Calculated formation energy and elastic constant C44 for crystals that contain bismuth

Here are 8 crystals that contain bismuth. For each one we give the formation energy and elastic constant C44, calculated with PBEsol in VASP.

<table>
<tr><th>crystal</th><th>structure</th><th>formation energy (eV/atom)</th><th>C44 (GPa)</th></tr>
<tr><td>AlFeBi2O6</td><td>R3</td><td>-1.718</td><td>49.3</td></tr>
<tr><td>Sc3BBi</td><td>Pm-3m</td><td>-0.605</td><td>57.2</td></tr>
<tr><td>InTlBi2</td><td>P4/mmm</td><td>0.024</td><td>13.7</td></tr>
<tr><td>LaSc2BiO6</td><td>R3</td><td>-3.035</td><td>64.5</td></tr>
<tr><td>MgInBi</td><td>P4/nmm</td><td>-0.119</td><td>2.6</td></tr>
<tr><td>AgBiPI</td><td>R3m</td><td>-0.089</td><td>9.3</td></tr>
<tr><td>LiBiTe2</td><td>R-3m</td><td>-0.520</td><td>21.6</td></tr>
<tr><td>Li2CuBi</td><td>Heusler</td><td>-0.203</td><td>41.5</td></tr>
</table>

- LaSc2BiO6 has the highest elastic constant C44 in the table, at 64.5 GPa. MgInBi has the lowest elastic constant C44, at 2.6 GPa.
- The elastic constant C44 and the formation energy mostly move in opposite directions here. Where the elastic constant C44 is higher, the formation energy is usually lower.
- InTlBi2 and MgInBi break the pattern. InTlBi2 has the higher elastic constant C44, at 13.7 GPa against 2.6 GPa. Its formation energy, 0.024 eV/atom, is higher than the -0.119 eV/atom of MgInBi.